Using GPAW with PBEsol, we calculated the longitudinal speeds of sound of 6 crystals with the rock-salt structure that contain antimony. Here are the numbers. We list the mean atomic mass for reference. It is taken from the formula rather than computed.

| crystal | mean atomic mass (u) | longitudinal speed of sound (km/s) |
|---|---|---|
| LaSb | 130.34 | 3.925 |
| SnSb | 120.23 | 3.707 |
| YSb | 105.33 | 4.373 |
| GeSb | 97.19 | 4.175 |
| ScSb | 83.36 | 4.668 |
| SiSb | 74.92 | 5.043 |

Of all the crystals listed, SiSb has the highest longitudinal speed of sound at 5.043 km/s, while SnSb has the lowest at 3.707 km/s. On the whole, the longitudinal speed of sound goes down as the mean atomic mass goes up: where the mean atomic mass is higher, the longitudinal speed of sound is mostly lower.

The trend does not hold for LaSb and SnSb. The mean atomic mass is 130.34 u for LaSb and 120.23 u for SnSb, while the longitudinal speed of sound is 3.925 km/s for LaSb, which is higher than the 3.707 km/s of SnSb. Going down the group in the series ScSb 4.668 km/s, YSb 4.373 km/s, LaSb 3.925 km/s, the longitudinal speed of sound decreases at every step.